Listed here are 11 crystals that contain sulfur together with their mean nearest-neighbour distance, density and formation energy. The calculations used PET-OMat-S as implemented in UPET 0.3.1.

| crystal | mean nearest-neighbour distance (Å) | density (g/cm³) | formation energy (eV/atom) |
|---|---|---|---|
| Pb8Te3Se4S (P3m1) | 3.00 | 6.299 | -0.408 |
| Sn2Pb3Se4S (Cm) | 2.95 | 6.991 | -0.507 |
| Cd2Pb3SeS4 (R3m) | 2.88 | 6.989 | -0.517 |
| LiDyS2 (R-3m) | 2.73 | 4.751 | -1.864 |
| HfSnS4 (P2_1/m) | 2.56 | 5.471 | -0.817 |
| Mn2TeS (Cm) | 2.52 | 4.187 | -0.268 |
| HfSnS4 (I4_1/a) | 2.49 | 5.546 | -0.831 |
| TiS (NiAs type) | 2.48 | 4.491 | -1.454 |
| CaTi2S4 (I4_1/amd) | 2.48 | 3.154 | -1.478 |
| CaCo2S4 (spinel) | 2.36 | 3.671 | -0.691 |
| Li3PS4 (Pmn2_1) | 2.19 | 1.872 | -0.957 |

At the top of the range in density stands Sn2Pb3Se4S with 6.991 g/cm³. At the bottom stands Li3PS4 with 1.872 g/cm³. As a rule, the entries with a higher density are also those with a larger mean nearest-neighbour distance. HfSnS4 (I4_1/a) and LiDyS2 go against this: HfSnS4 (I4_1/a) has the higher density of the two (5.546 g/cm³ against 4.751 g/cm³), yet its mean nearest-neighbour distance is smaller, 2.49 Å against 2.73 Å. Such calculations leave open whether all of these crystals can be made, since some exist only on paper.